### Transverse speed of sound, mean nearest-neighbour distance, longitudinal speed of sound and shear modulus computed for crystals of space group Cm

For 16 crystals of space group Cm, transverse speed of sound, mean nearest-neighbour distance, longitudinal speed of sound and shear modulus were computed at the PET-OMat-S level with UPET 0.3.1, as listed below.

| crystal | transverse speed of sound (km/s) | mean nearest-neighbour distance (Å) | longitudinal speed of sound (km/s) | shear modulus (GPa) |
|---|---|---|---|---|
| In4AuSb5 | 1.2 | 2.7986 | 2.89 | 8.25 |
| NaGaHg2Se3S | 1.5 | 2.4916 | 3.06 | 12.01 |
| ZnIn2Te3Se | 1.7 | 2.6348 | 2.89 | 14.61 |
| AlIn4SbAs5P | 1.8 | 2.5967 | 3.66 | 15.05 |
| NiPd2Pt2 | 1.9 | 2.7125 | 4.21 | 55.86 |
| Al2Ga3Sb3N2 | 2.3 | 2.1930 | 4.54 | 28.89 |
| Al3GaIn2SbAs5 | 2.6 | 2.5302 | 4.62 | 31.75 |
| In6PN5 | 2.6 | 2.2141 | 5.09 | 43.66 |
| Al2Ga3As4P | 3.1 | 2.4454 | 5.29 | 40.66 |
| Al5Ru3Mo3 | 3.1 | 2.6101 | 5.94 | 72.16 |
| AlGa2As2N | 3.2 | 2.1330 | 5.51 | 50.12 |
| Al5GaAs4P2 | 3.5 | 2.4181 | 6.03 | 41.60 |
| Si4GePb2C5 | 3.7 | 1.9988 | 6.24 | 87.78 |
| Na3LiGe8N12 | 4.1 | 1.9167 | 7.11 | 78.59 |
| Al2Ga2PN3 | 4.3 | 1.9957 | 7.47 | 75.53 |
| ScAl2Ga3N6 | 4.4 | 1.9388 | 7.90 | 89.29 |

Of all entries, ScAl2Ga3N6 reaches the highest transverse speed of sound (4.4 km/s), while In4AuSb5 has the lowest (1.2 km/s). As a rule, the entries with higher longitudinal speeds of sound also show higher transverse speeds of sound. Counterexample: NaGaHg2Se3S, longitudinal speed of sound 3.06 km/s, transverse speed of sound 1.5 km/s, against ZnIn2Te3Se, longitudinal speed of sound 2.89 km/s, transverse speed of sound 1.7 km/s. The longitudinal speed of sound is higher for NaGaHg2Se3S, the transverse speed of sound lower.